## Crystals of three elements compared by band gaps

The band gaps of 15 crystals of three elements were calculated with PBEsol, using GPAW with local orbitals, and are collected in the table. All structures were first relaxed using r2SCAN. The mean atomic mass needs no calculation beyond the formula itself.

```
crystal,mean atomic mass (u),band gap (eV)
TlPbBr3 (Pnma),130.3,2.31
InFe2Pb (Imm2),108.4,0.00
Cu5AuSn6 (P-3m1),102.2,0.00
GaCuTe2 (I-42d),97.1,0.25
In2Cu3Sn (Amm2),89.8,0.00
TiTaSi2 (P-6m2),71.2,0.00
TaNbO4 (Pmmm),56.3,0.00
ScTaO4 (I-4m2),48.3,2.48
BaTiO3 (I4/m),46.6,2.50
HfSiO4 (I4_1md),45.1,3.10
CaBe2As2 (P-3m1),41.6,0.58
MgGeP2 (I-42d),39.7,1.40
HfSi2O6 (C222),36.7,5.00
Si2GeO6 (C222),25.0,4.74
BeSiN2 (Pca2_1),16.3,4.86
```

On the whole, the band gap is smaller where the mean atomic mass is higher. Compare TlPbBr3 with TaNbO4: the mean atomic mass is 130.3 u and 56.3 u respectively, so TlPbBr3 has the higher mean atomic mass, yet its band gap is larger (2.31 eV against 0.00 eV).